In the table, calculated values of the volume per atom and minimum direct gap are given for 16 crystals of three elements. The calculations were performed with SIESTA 5.4.2 at the vdW-DF-cx level. Unlike the other quantities, the mean atomic mass follows from the composition alone and was not obtained from the calculations.

```
crystal	structure	volume per atom (Å³)	mean atomic mass (u)	minimum direct gap (eV)
GeSnSe2	Cmc2_1	25.759	87.3	0.28
InAgO2	R-3m	15.063	63.7	0.88
GeSnS4	P-3m1	20.967	53.3	1.02
Ba2Cl2O	Ibam	28.335	72.3	3.76
AgGaS2	P-4m2	21.539	60.4	0.67
LiCoO2	R-3m	8.058	24.5	0.93
In2Ge2O7	C2/m	13.276	44.3	1.70
LiNbO3	P4mm	12.493	29.6	2.51
SrZrO3	cubic perovskite	14.168	45.4	3.56
Zn6Se5S	P3m1	22.830	68.3	1.41
Ca2MgSe3	Cc	32.199	56.9	3.17
Pb2TeSe	Pmn2_1	31.968	155.2	0.50
Rb2TiCl6	Fm-3m	26.769	47.9	2.11
Na2NiO2	P2_1/m	12.334	27.3	0.84
ScB2N3	Fmm2	9.698	18.1	2.08
HfTi3O8	P-4m2	10.080	37.5	2.33
```

The largest volume per atom in the table is found for Ca2MgSe3 (32.199 Å³), and the smallest for LiCoO2 (8.058 Å³). A tendency is observed for the mean atomic mass to be higher where the volume per atom is larger.

Ca2MgSe3 goes against this: its volume per atom is larger than that of GeSnSe2 (32.199 Å³ against 25.759 Å³), yet its mean atomic mass is lower (56.9 u against 87.3 u). A pair with closely matching volumes per atom is formed by Ca2MgSe3 (32.199 Å³) and Pb2TeSe (31.968 Å³). Their mean atomic masses are nevertheless clearly apart, at 56.9 u and 155.2 u.